Densities of states near the Fermi level of crystals of two elements

The densities of states near the Fermi level of 11 crystals of two elements are tabulated below. I obtained them from calculations with LDA, carried out in GPAW. Structural relaxation was done separately, with rVV10, before the calculations reported here. Unlike the calculated columns, the mean atomic mass needs nothing beyond the formula.

```
crystal            mean atomic mass (u)  DOS within 0.2 eV of the Fermi level (states/eV per atom)
SiC (P3m1)                        20.05                                                       0.17
AuO2 (rutile)                     76.32                                                       0.45
SiC (P-6m2)                       20.05                                                       0.08
NiCl2 (P4/mmm)                    43.20                                                       1.43
HfC (P3m1)                        95.25                                                       0.37
TiC (P3m1)                        29.94                                                       0.52
SiC (rock salt)                   20.05                                                       0.18
FeS (P4/nmm)                      43.95                                                       0.55
CuO (P4/nmm)                      39.77                                                       0.51
ReTe2 (CdI2 type)                147.14                                                       0.88
ReTe2 (P6_3/mmc)                 147.14                                                       0.85
```

- No crystal in the table exceeds NiCl2 in density of states near the Fermi level (1.43 states/eV per atom), and none falls below SiC (P-6m2) (0.08 states/eV per atom).
- Density of states near the Fermi level and mean atomic mass broadly move together. Most crystals with a higher density of states near the Fermi level also have a higher mean atomic mass.
- Not every crystal fits. Compared with HfC, NiCl2 has a higher density of states near the Fermi level (1.43 states/eV per atom versus 0.37 states/eV per atom) but a lower mean atomic mass (43.20 u versus 95.25 u).
- A further counterexample is TiC compared with AuO2. The density of states near the Fermi level of TiC is higher (0.52 states/eV per atom vs. 0.45 states/eV per atom), while its mean atomic mass of 29.94 u is lower than the 76.32 u I computed for AuO2.
- The 3 crystals that contain silicon have a mean density of states near the Fermi level of 0.14 states/eV per atom. For the others the mean is 0.69 states/eV per atom.